# Calculated lattice parameter a and density of states near the Fermi level of crystals with the Heusler structure

Table entries give the lattice parameter a and density of states near the Fermi level for 9 crystals with the Heusler structure. These values come from PW91 calculations carried out in SIESTA. The column of mean atomic masses is derived from the formula, not from the calculations.

| crystal | mean atomic mass (u) | a (Å) | DOS within 0.2 eV of the Fermi level (states/eV per atom) |
|---|---|---|---|
| LiZrPt2 | 122 | 6.4279 | 0.49 |
| LiPd2Sn | 85 | 6.3815 | 0.40 |
| MgSc2Al | 35 | 6.9449 | 0.68 |
| LiMg2Ge | 32 | 6.7720 | 0.49 |
| MgAlIr2 | 109 | 6.1179 | 0.28 |
| LiZnPd2 | 71 | 6.0422 | 0.17 |
| AlRu2Mo | 81 | 6.1330 | 1.00 |
| LiPd2Sb | 85 | 6.4103 | 0.42 |
| MgAlRh2 | 64 | 6.1117 | 0.30 |

The lattice parameter a ranges from 6.0422 Å for LiZnPd2 to 6.9449 Å for MgSc2Al. The table shows a tendency for the density of states near the Fermi level to grow as the lattice parameter a grows. LiZrPt2 and AlRu2Mo run against this tendency. LiZrPt2 has the larger lattice parameter a (6.4279 Å against 6.1330 Å), yet its density of states near the Fermi level is lower (0.49 states/eV per atom against 1.00 states/eV per atom).